## Comparing Debye temperature, birefringence and longitudinal speed of sound across crystals of space group I-4m2

This table lists the Debye temperature, birefringence and longitudinal speed of sound of 8 crystals of space group I-4m2. The values were calculated with PBEsol in VASP 6.6.1.

```
crystal	elastic Debye temperature (K)	birefringence, extraordinary less ordinary index	longitudinal speed of sound (km/s)
LuTaO4	325	-0.10	5.37
KNaPdH4	234	-0.05	3.36
Mg3Se2S	268	0.00	4.98
Zn2BeSeS2	378	0.01	5.54
YTaSi2O8	622	0.08	7.81
HfSiGeSnO8	552	0.08	7.11
LaYP2O8	463	0.11	6.57
Hf2SiSnO8	448	0.13	6.41
```

The order of the crystals by longitudinal speed of sound is the same as their order by Debye temperature. This holds for every crystal in the table. Of all crystals in the table, YTaSi2O8 has the highest longitudinal speed of sound, at 7.81 km/s. KNaPdH4 has the lowest longitudinal speed of sound, at 3.36 km/s. The mean longitudinal speed of sound differs between two groups. It is 6.65 km/s for the 5 crystals that contain oxygen. It is 4.63 km/s for the others.